Here we list change in volume per atom and distance to the site's neighbours for 9 point defects in crystals that contain lead. The calculations used r2SCAN and were run in VASP.

```
crystal     crystal structure                      defect  change in volume (%)  mean distance to neighbours (Å)
SrTi2PbO6                Pmm2                     8.33% N                 0.455                           2.0316
Pb3O4                    Pbam  Sn-doped, cell of 28 atoms                −1.581                           2.1138
PbSe2                  I4/mcm   P-doped, cell of 24 atoms                −0.708                           2.2632
PbO2                   rutile                     12.5% C                 4.585                           2.2882
GePb4C3                 P-4m2                     16.7% B                −0.164                           2.3445
PbSnS2                 P4/mmm  Bi-doped, cell of 32 atoms                −0.299                           2.8787
Sn2Pb3Se4S                 Cm                    11.1% In                −1.877                           2.9750
RbPb2PBr2               P-6m2  Ge-doped, cell of 24 atoms                 0.626                           2.9986
PbTe                rock salt  Sb-doped, cell of 32 atoms                −0.960                           3.1783
```

Knowing the distance to the site's neighbours of a crystal here does not help predict its change in volume per atom. 3 crystals in the table contain oxygen. Their mean distance to the site's neighbours is 2.1445 Å, against 2.7731 Å for the rest. A similar distance to the site's neighbours does not mean a similar change in volume per atom. P-doped PbSe2 and PbO2 with 12.5% C have 2.2632 Å and 2.2882 Å, but −0.708 % and 4.585 %.